This table covers 16 crystals of four elements. It shows volume per atom and formation energy. These were computed with PBE+D3(BJ), using GPAW 26.7.0. The mean atomic mass is not a calculated result. It follows from the formula.

| crystal | structure | volume per atom (Å³) | formation energy (eV/atom) | mean atomic mass (u) |
|---|---|---|---|---|
| GaInBiI | P6_3mc | 35.924 | −0.128 | 130 |
| AsPI4N2 | Cm | 34.074 | −0.055 | 80 |
| In8Te2Se3S3 | Pm | 29.527 | −0.464 | 94 |
| Bi4AsSe4Br | C2/m | 28.419 | −0.316 | 131 |
| Ga4Tl4Se7S | P3m1 | 27.002 | −0.333 | 105 |
| AlGaTeSe2 | R3m | 22.901 | −0.468 | 76 |
| PtSnSe3S | P3m1 | 21.834 | −0.401 | 97 |
| HfGeSeS3 | P3m1 | 21.199 | −0.915 | 71 |
| ZrTiSeS3 | P3m1 | 20.547 | −1.468 | 52 |
| ZrV2Se5S | P3m1 | 20.188 | −0.920 | 69 |
| ReWMo2Se8 | P-6m2 | 19.527 | −0.505 | 99 |
| ReMo2SnS8 | P3m1 | 18.447 | −0.600 | 63 |
| ReMoSeS3 | P-6m2 | 17.488 | −0.644 | 76 |
| Ti3SnN4Cl4 | Cmm2 | 17.256 | −1.227 | 38 |
| VSbAs2F2 | P-6m2 | 16.590 | −0.728 | 60 |
| Li2PbPN | P4/mmm | 14.914 | −0.064 | 53 |

There is a tendency here. A larger volume per atom mostly means a higher mean atomic mass. The tendency does not hold for AlGaTeSe2 and ReWMo2Se8. The volume per atom is 22.901 Å³ for AlGaTeSe2 and 19.527 Å³ for ReWMo2Se8. The mean atomic mass is 76 u for AlGaTeSe2 and 99 u for ReWMo2Se8, so lower for AlGaTeSe2. ZrTiSeS3 and ReMoSeS3 are another exception. The volume per atom of ZrTiSeS3 is larger, 20.547 Å³ against 17.488 Å³. Yet its mean atomic mass is lower: 52 u against 76 u. For the 3 crystals that contain gallium, the mean volume per atom comes to 28.609 Å³. For all other crystals, it comes to 21.539 Å³. The volume per atom of ReMoSeS3 is 17.488 Å³. For Ti3SnN4Cl4, it is 17.256 Å³, nearly the same. But the mean atomic mass values are 76 u and 38 u. GaInBiI has the largest volume per atom, at 35.924 Å³. Li2PbPN has the smallest, at 14.914 Å³.